Here we summarize LDA calculations in GPAW of the ionisation energy, minimum direct gap and electron affinity for 8 films that contain gallium. We took the structures as relaxed with PBE and did not relax them again.

| crystal | crystal structure | film | ionisation energy (eV) | minimum direct gap (eV) | electron affinity (eV) |
|---|---|---|---|---|---|
| AlGaWO6(100) | P-42_1m | 9.2 Å | 7.9 | 1.3 | 6.558 |
| GaInN2(010) | Pmc2_1 | 17.7 Å | 5.5 | 0.5 | 5.044 |
| GaCuS2(110) | I-42d | 5.7 Å | 5.6 | 1.4 | 4.520 |
| AlGa2As3(010) | Imm2 | 18.3 Å | 5.3 | 0.9 | 4.408 |
| Ga2SbP(110) | Pmn2_1 | 10.7 Å | 5.0 | 0.9 | 4.104 |
| GaP(10-10) | wurtzite | 6.7 Å | 5.5 | 1.6 | 3.978 |
| AlGaBiAs(11-20) | R3m | 4.3 Å | 5.2 | 1.5 | 3.909 |
| AlGaAsN(11-20) | P3m1 | 3.6 Å | 5.4 | 2.1 | 3.334 |

Crystals with a larger minimum direct gap mostly have a smaller electron affinity, though the trend is not strict. One exception is GaCuS2(110), with a minimum direct gap of 1.4 eV and an electron affinity of 4.520 eV, compared with Ga2SbP(110), with a minimum direct gap of 0.9 eV and an electron affinity of 4.104 eV. Its minimum direct gap is larger, but its electron affinity is larger. The minimum direct gap is largest for AlGaAsN(11-20), with 2.1 eV, and smallest for GaInN2(010), with 0.5 eV.